**Calculated band gaps for crystals that contain fluorine**

Logged here are 9 crystals that contain fluorine with their band gaps, computed at the PBEsol level using Elk. The geometries used here come from an earlier relaxation with PBE. Unlike the other columns, the mean atomic mass is not a computed quantity but follows from the formula.

| crystal | structure | band gap (eV) | mean atomic mass (u) |
|---|---|---|---|
| AlF3 | ReO3 type | 7.21 | 20.99 |
| RbF | rock salt | 5.38 | 52.23 |
| La2SbClF2 | P4mm | 0.18 | 78.84 |
| BaF2 | fluorite | 6.56 | 58.44 |
| Ca2NF | P-3m1 | 1.56 | 28.29 |
| SrF2 | fluorite | 6.65 | 41.87 |
| SbF3 | ReO3 type | 1.56 | 44.69 |
| HgF2 | fluorite | 0.79 | 79.53 |
| ScF3 | ReO3 type | 6.10 | 25.49 |

There is a general tendency in the table for a larger band gap to go with a lower mean atomic mass, although it does not hold for every pair. It does not hold for BaF2 against Ca2NF: band gap 6.56 eV against 1.56 eV, but mean atomic mass 58.44 u against 28.29 u, so the mean atomic mass of BaF2 is higher. A further case: SrF2 has a larger band gap than ScF3 (6.65 eV as opposed to 6.10 eV), and yet the mean atomic mass of SrF2, 41.87 u, is higher than that of ScF3, 25.49 u. The band gap is largest for AlF3 (7.21 eV) and smallest for La2SbClF2 (0.18 eV).